# Computed longitudinal speed of sound, bulk modulus and estimated Vickers hardness for a set of crystals that contain aluminium

For 15 crystals that contain aluminium I computed the longitudinal speed of sound, bulk modulus and estimated Vickers hardness with PET-OMAD-S in UPET. The table gives the results.

```
crystal,structure,longitudinal speed of sound (km/s),bulk modulus (GPa),estimated Vickers hardness (GPa)
AlBN2,R3m,11.586,249.0,22.42
AlGa3In2N6,Cm,6.655,162.8,12.12
Al2GaIn3N6,P31m,6.514,155.8,10.40
Al3Ga3SbAs3P2,Cm,5.263,66.9,5.75
Al3Ga3Sb2P4,Cm,5.456,68.8,5.72
AlGa4As5,Imm2,4.782,64.3,5.58
AlGaIn4P6,Cm,5.156,70.0,5.16
Al2Ga2InAs5,Cm,4.725,62.2,5.00
AlGa3Sb2As2,Cmm2,4.388,54.9,4.90
AlIn5P6,P-4m2,4.978,67.2,4.87
Al3Sb2As,I-4m2,4.795,54.4,4.52
AlGaIn8As4P6,P1,4.543,62.0,4.46
Al6GaBSb8,P-42m,4.509,54.7,4.40
AlInSbP,Pmm2,4.500,57.8,3.88
InAlSb2,I-42d,3.928,46.8,3.53
```

Most crystals with a higher estimated Vickers hardness also have a higher longitudinal speed of sound. This does not hold for AlGa3Sb2As2 and AlGaIn8As4P6. With 4.90 GPa against 4.46 GPa, AlGa3Sb2As2 has the higher estimated Vickers hardness, yet its longitudinal speed of sound is lower: 4.388 km/s against 4.543 km/s. The estimated Vickers hardness ranges from 3.53 GPa for InAlSb2 to 22.42 GPa for AlBN2.